# Results for films with (110) faces: electron affinity, minimum direct gap and ionisation energy

The table below lists the electron affinity, minimum direct gap and ionisation energy of 6 films with (110) faces, calculated with HSE06@PBE in GPAW. Before these calculations, all structures were relaxed with LDA.

```
crystal      crystal structure                    film  electron affinity (eV)  minimum direct gap (eV)  ionisation energy (eV)
InP(110)                     –  12 Å, P at the surface                     3.8                    1.837                   5.559
CdTe(110)          zinc blende                  11.3 Å                     3.5                    2.095                   5.599
CsKO(110)         half-Heusler                   7.0 Å                     1.2                    2.395                   3.399
MgZnO2(110)             P4/mmm                  10.5 Å                     2.6                    4.535                   5.796
CdF2(110)             fluorite                   5.6 Å                     3.7                    5.226                   8.744
SiO2(110)               rutile                  14.7 Å                     3.3                    5.934                   9.222
```

The largest minimum direct gap in the table belongs to SiO2(110) (5.934 eV), the smallest to InP(110) (1.837 eV). In general, a higher ionisation energy goes with a larger minimum direct gap, although the trend is not strict. One counterexample is InP(110), whose ionisation energy of 5.559 eV is higher than that of CsKO(110) (3.399 eV). Its minimum direct gap of 1.837 eV is nevertheless smaller than the 2.395 eV found for CsKO(110).